Point defects in crystals that contain silicon: maximum shift of a host atom and maximum gap near the Fermi level

We look at 12 point defects in crystals that contain silicon. The table gives their maximum shift of a host atom and maximum gap near the Fermi level. The values were calculated in VASP with r2SCAN.

| crystal | crystal structure | defect | max. shift of a host atom (Å) | max. gap near the Fermi level (eV) |
|---|---|---|---|---|
| SiGe | zinc blende | Si-on-Ge antisite, cell of 54 atoms | 0.03 | 0.770 |
| SiGeSn2O8 | C2 | O vacancy (site 3 of 4), cell of 23 atoms | 0.44 | 3.290 |
| SnSiO4 | P-42_1m | Sn-on-Si antisite, cell of 24 atoms | 0.22 | 3.129 |
| SiS2 | I-42d | S interstitial, cell of 25 atoms | 0.99 | 2.638 |
| SiGeO4 | P-42_1m | Si-on-Ge antisite, cell of 24 atoms | 0.08 | 4.012 |
| BeSiN2 | I-42d | Si vacancy, cell of 31 atoms | 0.65 | 3.663 |
| SiGe2SnO8 | Imm2 | Ge vacancy (site 2 of 2), cell of 35 atoms | 0.34 | 1.765 |
| HfSiO4 | I4_1/amd | Hf vacancy, cell of 35 atoms | 0.17 | 4.309 |
| Si3Ge3N8 | P31c | Si vacancy, cell of 27 atoms | 0.31 | 2.207 |
| ZnSiO3 | R32 | Si vacancy, cell of 39 atoms | 0.33 | 3.951 |
| Si4Ge3Sn | Cm | Sn-on-Si antisite (next to 2 Ge and 2 Si), cell of 32 atoms | 0.18 | 0.438 |
| SiGe3O8 | Immm | O vacancy (site 3 of 3), cell of 35 atoms | 0.10 | 2.225 |

Compare the maximum gap near the Fermi level with the maximum shift of a host atom. No clear pattern appears. The maximum gap near the Fermi level ranges from 0.438 eV for the Sn-on-Si antisite in Si4Ge3Sn to 4.309 eV for the Hf vacancy in HfSiO4. Now group the crystals. Those that contain germanium number 7. Their maximum gap near the Fermi level averages 2.101 eV, against 3.538 eV for the others.